The table below gives the surface energy, electron affinity and ionisation energy of 14 films with (11-20) faces that contain carbon, all calculated with PBE in GPAW 26.7.0.

```
crystal           crystal structure   film  surface energy (J/m²)  electron affinity (eV)  ionisation energy (eV)
Si3SnC4(11-20)                 P3m1  8.1 Å                    2.0                    4.67                   4.951
SiSnC2(11-20)                   R3m  8.4 Å                    1.9                    4.66                   4.758
Si2GeC(11-20)                  P3m1  6.9 Å                    0.3                    4.29                   4.401
Si3GeSnC3(11-20)               P3m1  8.5 Å                    0.7                    4.25                   4.431
SnGeSiC(11-20)                 P3m1  3.7 Å                    0.7                    3.99                   4.735
Ge3C(11-20)                  P6_3mc  3.7 Å                    0.3                    3.93                   4.183
TiSi3C4(11-20)                 P3m1  7.8 Å                    2.2                    3.88                   4.681
Na2PtC2(11-20)                P-3m1  6.8 Å                    0.4                    3.58                   3.663
TiSiC2(11-20)                  P3m1  6.5 Å                    1.9                    3.39                   4.175
BaCd2TeC(11-20)                P3m1  8.8 Å                    0.2                    3.19                   3.857
HfSiC2(11-20)                  P3m1  8.3 Å                    1.5                    2.90                   3.617
ZrSiC2(11-20)                   R3m  9.9 Å                    1.2                    2.86                   3.598
BaHfCCl(11-20)                  R3m  7.1 Å                    0.6                    1.79                   1.865
Rb2PtC2(11-20)                P-3m1  5.5 Å                    0.2                    0.67                   1.188
```

There is a general tendency for the electron affinity to be larger where the ionisation energy is higher. There are exceptions, such as SnGeSiC(11-20) compared with Si2GeC(11-20). The ionisation energy is higher for SnGeSiC(11-20), at 4.735 eV rather than 4.401 eV, and yet the electron affinity is smaller, at 3.99 eV rather than 4.29 eV.